Here we look at 11 point defects in crystals that contain calcium. For each one, PBEsol calculations in VASP gave the distance to the site's neighbours, density of states near the Fermi level and change in volume per atom shown in the table.

| crystal | crystal structure | defect | mean distance to neighbours (Å) | DOS within 0.4 eV of the Fermi level (states/eV per atom) | change in volume (%) |
|---|---|---|---|---|---|
| CaHgGeSb2 | P-6m2 | Na-doped, cell of 30 atoms | 3.5727 | 0.493 | 0.52 |
| CaSi | Cmcm | Y-doped, cell of 32 atoms | 3.4097 | 0.451 | -0.75 |
| Ca2Au2Pb | P4/mbm | As-doped, cell of 30 atoms | 3.3848 | 0.406 | -1.39 |
| CaHg | CsCl type | Ga-doped, cell of 32 atoms | 3.1963 | 0.593 | -0.41 |
| CaPd2 | cubic Laves | 12.5% Hf | 3.1254 | 0.555 | -1.25 |
| CaCu5 | P6/mmm | 25% Ta | 3.0082 | 0.510 | -3.19 |
| CaAl9CoAu | P-6m2 | Ga-doped, cell of 24 atoms | 2.8016 | 0.348 | -0.19 |
| CaSiGe | R3m | 25% Sb | 2.6461 | 0.338 | 2.81 |
| CaCuP | P6_3/mmc | Ge-doped, cell of 24 atoms | 2.3611 | 0.153 | 1.56 |
| CaNiGeH | P4/nmm | 12.5% Ga | 2.3527 | 0.382 | 0.09 |
| CaCuH3 | cubic perovskite | Co-doped, cell of 40 atoms | 1.6622 | 0.125 | -1.09 |

In most cases a crystal with a larger distance to the site's neighbours than another also has a higher density of states near the Fermi level. Ga-doped CaHg and Na-doped CaHgGeSb2 break the rule: Na-doped CaHgGeSb2 has a larger distance to the site's neighbours (3.5727 Å against 3.1963 Å) and still a lower density of states near the Fermi level (0.493 states/eV per atom against 0.593 states/eV per atom).